None of the numbers below were measured. The density of states near the Fermi level and volume per atom of these 7 crystals of space group Cmcm were calculated with r2SCAN in the unnamed plane-wave code. Mean atomic masses need no calculations of this kind, since the formula fixes them.

```
crystal,mean atomic mass (u),DOS within 0.2 eV of the Fermi level (states/eV per atom),volume per atom (Å³)
NiP,44.83,0.38,12.12
VSi2,35.70,0.45,12.89
NbSi2,49.69,0.38,15.02
CaSn,79.39,0.42,30.32
Cu2Te,84.90,0.08,20.69
TaSi2,79.04,0.37,14.91
Ag2Sn,111.48,0.24,20.13
```

A higher density of states near the Fermi level mostly comes with a lower mean atomic mass. The trend does not hold for CaSn and NiP. With 0.42 states/eV per atom against 0.38 states/eV per atom, CaSn is the one whose density of states near the Fermi level is higher, but its mean atomic mass is higher (79.39 u against 44.83 u). Split the table in two. The 3 crystals that contain silicon average 0.40 states/eV per atom in density of states near the Fermi level, the others 0.28 states/eV per atom. Down the group, the density of states near the Fermi level drops steadily: VSi2 0.45 states/eV per atom, NbSi2 0.38 states/eV per atom, TaSi2 0.37 states/eV per atom.